Table of change in volume per atom and distance to the site's neighbours for point defects in crystals that contain titanium

The table contains 12 point defects in crystals that contain titanium. For each crystal it shows the change in volume per atom and distance to the site's neighbours, calculated with PET-OMAD-S in UPET 0.3.1.

| crystal | crystal structure | defect | change in volume (%) | mean distance to neighbours (Å) |
|---|---|---|---|---|
| Ti3AlC2 | P6_3/mmc | 5.56% Mo | −0.490 | 2.0720 |
| TiTaCN | R3m | V-doped, cell of 52 atoms | −0.313 | 2.1441 |
| Ti4Co7Ge6 | Im-3m | Al-doped, cell of 34 atoms | 0.074 | 2.4129 |
| ZrTiVN3 | P3m1 | 8.33% C | 0.482 | 2.1047 |
| Ti | Cmmm | 4.17% Hf, +3% biaxial strain in the (10-10) plane | 0.706 | 3.0269 |
| Hf3Ti2N5 | Immm | 20% C | 1.359 | 2.1726 |
| Ti2O3 | R-3c | 6.25% Zr | 1.531 | 2.1096 |
| Ti3NiSi4 | Pm | 25% Ge | 1.612 | 2.6039 |
| TiTa2Si3Ge3 | C2 | 25% Hf | 1.626 | 2.7582 |
| TiNiSi2 | Pmmm | Hf-doped, cell of 32 atoms | 1.651 | 2.6712 |
| Ti3Al2Mo3C4 | P3m1 | 25% Sn | 1.800 | 2.9687 |
| Ti3MoSi4 | Pm | 6.25% Sn | 2.346 | 2.6779 |

The distance to the site's neighbours is largest for Ti with 4.17% Hf, at 3.0269 Å, and smallest for Ti3AlC2 with 5.56% Mo, at 2.0720 Å. The distance to the site's neighbours and the change in volume per atom tend to rise together: a larger distance to the site's neighbours usually goes with a larger change in volume per atom. The tendency does not hold for Ti with 4.17% Hf and Hf-doped TiNiSi2. For Ti with 4.17% Hf, the distance to the site's neighbours is 3.0269 Å and the change in volume per atom is 0.706 %. For Hf-doped TiNiSi2, they are 2.6712 Å and 1.651 %. So Ti with 4.17% Hf has the larger distance to the site's neighbours but the smaller change in volume per atom. Al-doped Ti4Co7Ge6 and Ti2O3 with 6.25% Zr break the tendency too. The distance to the site's neighbours of Al-doped Ti4Co7Ge6 is larger, at 2.4129 Å compared with 2.1096 Å for Ti2O3 with 6.25% Zr, but its change in volume per atom is smaller, at 0.074 % compared with 1.531 %. Ti3AlC2 with 5.56% Mo and Ti2O3 with 6.25% Zr have nearly the same distance to the site's neighbours (2.0720 Å and 2.1096 Å), but clearly different changes in volume per atom (−0.490 % and 1.531 %).